### Computed maximum shift of a host atom and gap between filled and empty levels for a set of point defects in crystals that contain yttrium

The table lists the maximum shift of a host atom and gap between filled and empty levels of 9 point defects in crystals that contain yttrium. All values were calculated with PBEsol in VASP 6.6.1.

```
crystal    crystal structure                                                                    defect  max. shift of a host atom (Å)  gap between filled and empty levels (eV)
LiYS2                   R-3m                                              Li vacancy, cell of 27 atoms                          0.076                                     0.000
Y2Sc2InN5                R3m                          Y-on-Sc antisite (site 1 of 2), cell of 30 atoms                          0.078                                     0.534
Y2Sc2AlN5               R-3m                                        Sc-on-Y antisite, cell of 30 atoms                          0.104                                     0.135
LaYAl2O6                 R32                                        Y-on-La antisite, cell of 40 atoms                          0.104                                     4.656
YScTa2O8                  P2                                         Li interstitial, cell of 25 atoms                          0.118                                     0.000
Y2GaN3                  P3m1                          Y-on-Ga antisite (site 2 of 2), cell of 36 atoms                          0.278                                     0.965
YSc3O6                    R3                                               Y vacancy, cell of 39 atoms                          0.334                                     0.060
YTaO4                   P2/c                                        Y-on-Ta antisite, cell of 24 atoms                          0.380                                     0.156
YSc2InN4                Pmm2  Ne interstitial, +2% biaxial strain in the (001) plane, cell of 33 atoms                          0.418                                     0.842
```

No systematic trend links the maximum shift of a host atom to the gap between filled and empty levels in this set.